**Computed formation energy and volume per atom for crystals that contain indium**

I computed the formation energy and volume per atom of 20 crystals that contain indium at the SevenNet-l3i5 level with SevenNet, and the table below summarizes the values.

| crystal | formation energy (eV/atom) | volume per atom (Å³) |
|---|---|---|
| In2SbP (P3m1) | −0.1311 | 31.639 |
| GaInSbAs (R3m) | −0.1490 | 30.097 |
| MgIn3 (I4/mmm) | −0.0301 | 25.757 |
| Al3GaInAs5 (Cm) | −0.4113 | 24.843 |
| Ga3In5P8 (C2) | −0.0692 | 23.281 |
| ScInP2 (P4/mmm) | −0.7062 | 20.198 |
| In8SbN7 (Cm) | 0.1831 | 18.063 |
| Sc3InN (Pm-3m) | −1.1576 | 17.925 |
| InNiAg2Au (R3m) | 0.0761 | 17.677 |
| Sr3NbInO7 (I4mm) | −2.5313 | 15.171 |
| NaInO2 (P4mm) | −1.1994 | 14.547 |
| Y2InN3 (Immm) | −1.0543 | 14.287 |
| InAuSnO4 (Pmc2_1) | −1.0830 | 13.946 |
| Li7InO4 (C2/m) | −1.3878 | 13.280 |
| Sc2Zn2AlInO8 (Cm) | −2.3380 | 12.321 |
| In2CuO4 (I4/mmm) | −1.0650 | 11.948 |
| Sc3AlInN5 (Imm2) | −1.2809 | 11.307 |
| InHO2 (Pmn2_1) | −1.3889 | 10.409 |
| AlInO3 (I4/mcm) | −2.0982 | 10.138 |
| InF3 (Fm-3m) | −1.9615 | 9.620 |

- The formation energy and the volume per atom mostly rise together in this table: a higher formation energy usually goes with a larger volume per atom.
- The tendency does not hold for In2CuO4 and Sr3NbInO7. The formation energy of In2CuO4 is higher (−1.0650 eV/atom, against −2.5313 eV/atom for Sr3NbInO7). Its volume per atom is smaller (11.948 Å³, against 15.171 Å³).
- The mean formation energy is −0.0323 eV/atom among the 3 crystals that contain antimony and −1.1580 eV/atom among the others.